Crystals of three elements: minimum optical phonon frequency and volume per atom

The table we put together listed the minimum optical phonon frequency and volume per atom of 11 crystals of three elements, all calculated with PET-OMAD-S in UPET.

```
crystal           min. optical phonon at Γ (cm⁻¹)  volume per atom (Å³)
Ta2WSi6 (C222)                                127                  14.0
ZrHfSe4 (P-4m2)                               -49                  23.2
GaIn3S4 (I422)                                -59                  22.9
HfSn3Se8 (Pm-3m)                             -110                  24.9
Ga4InP5 (Imm2)                                 60                  21.1
AlGaO3 (R32)                                  188                   9.1
GaBAs2 (R3m)                                   77                  18.0
Al3InAs4 (P-4m2)                               53                  24.1
SrAl2C2 (P-3m1)                               142                  13.9
Zn6GeSn (Pmm2)                                -56                  16.7
Nb4V2C3 (P-3m1)                                39                  12.8
```

HfSn3Se8 stood out with the largest volume per atom of the set, 24.9 Å³, and AlGaO3 with the smallest volume per atom, 9.1 Å³. On the whole, minimum optical phonon frequency and volume per atom pulled in opposite directions here. Where the minimum optical phonon frequency was higher, the volume per atom was mostly smaller. One exception was GaBAs2 against Nb4V2C3. GaBAs2 had the higher minimum optical phonon frequency (77 cm⁻¹ against 39 cm⁻¹), yet its volume per atom was larger, 18.0 Å³ against 12.8 Å³. Among the 3 crystals that contain indium, the average volume per atom was 22.7 Å³, against 16.6 Å³ among all the others.

We wrote the imaginary phonon frequencies as negative numbers in the table. Wherever one showed up, it told us the structure was not stable as it stood.